# Computed mean nearest-neighbour distance and density of states near the Fermi level for crystals of space group R-3m

For 13 crystals of space group R-3m, the table reports the mean nearest-neighbour distance and density of states near the Fermi level as calculated with PBE in the unnamed code. The calculations do not produce the mean atomic mass. The formula alone determines it.

\begin{tabular}{lrrr}
\hline
crystal & mean nearest-neighbour distance (Å) & mean atomic mass (u) & DOS within 0.2 eV of the Fermi level (states/eV per atom) \\
\hline
LaY4P5 & 2.862 & 64.9 & 0.112 \\
ZrZn2AuPd4 & 2.717 & 105.6 & 0.554 \\
TiZn2AuPd4 & 2.631 & 100.2 & 0.610 \\
MgAg4Sb2 & 2.927 & 99.9 & 0.215 \\
Pt3Te4 & 2.668 & 156.5 & 0.334 \\
CuAu4 & 2.776 & 170.3 & 0.293 \\
LiAg4Sb2 & 2.886 & 97.4 & 0.314 \\
Nb3Mo2N5 & 2.185 & 54.1 & 0.608 \\
AlPd3Pb2 & 2.756 & 126.8 & 0.539 \\
TaMoN2 & 2.183 & 76.2 & 0.668 \\
InCu & 2.796 & 89.2 & 0.410 \\
HfZn2AuPd4 & 2.705 & 116.5 & 0.506 \\
Al2Ga2CoAu & 2.436 & 74.9 & 0.516 \\
\hline
\end{tabular}

The table shows a tendency for the density of states near the Fermi level to be lower when the mean nearest-neighbour distance is larger. Against the trend, the density of states near the Fermi level of AlPd3Pb2 is higher than that of Pt3Te4, 0.539 states/eV per atom against 0.334 states/eV per atom, although its mean nearest-neighbour distance is larger, 2.756 Å against 2.668 Å. A similar mean nearest-neighbour distance does not mean a similar density of states near the Fermi level: CuAu4 has 2.776 Å and 0.293 states/eV per atom, AlPd3Pb2 has 2.756 Å and 0.539 states/eV per atom. The density of states near the Fermi level ranges from 0.112 states/eV per atom for LaY4P5 to 0.668 states/eV per atom for TaMoN2. Averaged over the 4 crystals that contain palladium, the density of states near the Fermi level is 0.552 states/eV per atom. The remaining crystals average 0.386 states/eV per atom. Whether all of these crystals can be made does not follow from such calculations. Some exist only on paper.